Band gap and effective electron mass of crystals of three elements

This table covers 11 crystals of three elements. For each, the band gap and effective electron mass were computed with mBJ. VASP 6.6.1 was used. Before these calculations, the structures had been relaxed with r2SCAN.

| crystal | structure | band gap (eV) | electron mass (mₑ) |
|---|---|---|---|
| Th2SeN2 | I4/mmm | 2.6 | 1.013 |
| Ba3Sn2O7 | I4/mmm | 3.1 | 0.427 |
| Ga3InN4 | Cm | 2.0 | 0.204 |
| SrPbO3 | P6_3mc | 2.9 | 0.709 |
| Al4AsP3 | I-42m | 2.2 | 0.345 |
| Mg2ZnO3 | P-6m2 | 3.9 | 0.440 |
| CaZrO3 | Cmcm | 4.6 | 0.768 |
| ZnSe3C | R-3c | 0.7 | 0.377 |
| CaSO4 | Cmcm | 8.3 | 2.598 |
| MnCdSe2 | Cm | 2.1 | 0.268 |
| ZrGeO4 | Cmmm | 2.9 | 0.505 |

The effective electron mass ranges from 0.204 mₑ for Ga3InN4 to 2.598 mₑ for CaSO4. On the whole, the band gap is larger in crystals whose effective electron mass is larger. The trend is not without exceptions. Th2SeN2 is an exception. Its effective electron mass is larger than that of Mg2ZnO3 (1.013 mₑ against 0.440 mₑ). Yet its band gap, 2.6 eV, is smaller than that of Mg2ZnO3, 3.9 eV.